## Formation energy and band gap of crystals that contain calcium

The formation energy and band gap of 7 crystals that contain calcium are given in the table. All of them were obtained from calculations with r2SCAN in VASP.

```
crystal	structure	formation energy (eV/atom)	band gap (eV)
Ba2CaPb3O9	P-3m1	-1.8464	0.00
Ca2LaRuO6	R-3	-2.6652	1.15
CaAl6	Pm-3m	0.4293	0.00
Ca6Ag6SbAsP4	P-6	-0.8444	0.00
CaAl2C2	P2/m	0.0513	0.00
CaCl2	rutile	-2.7185	5.95
Ca2ZrHfO6	P4/mmm	-3.5200	4.02
```

The formation energy and the band gap mostly move in opposite directions here, with a higher formation energy usually meaning a smaller band gap. An example that does not fit is CaCl2, whose formation energy of -2.7185 eV/atom is higher than the -3.5200 eV/atom of Ca2ZrHfO6, while its band gap, at 5.95 eV, is larger than the 4.02 eV of Ca2ZrHfO6. Ca2LaRuO6 and CaCl2 have nearly the same formation energy (-2.6652 eV/atom and -2.7185 eV/atom), but their band gap differs clearly: 1.15 eV against 5.95 eV.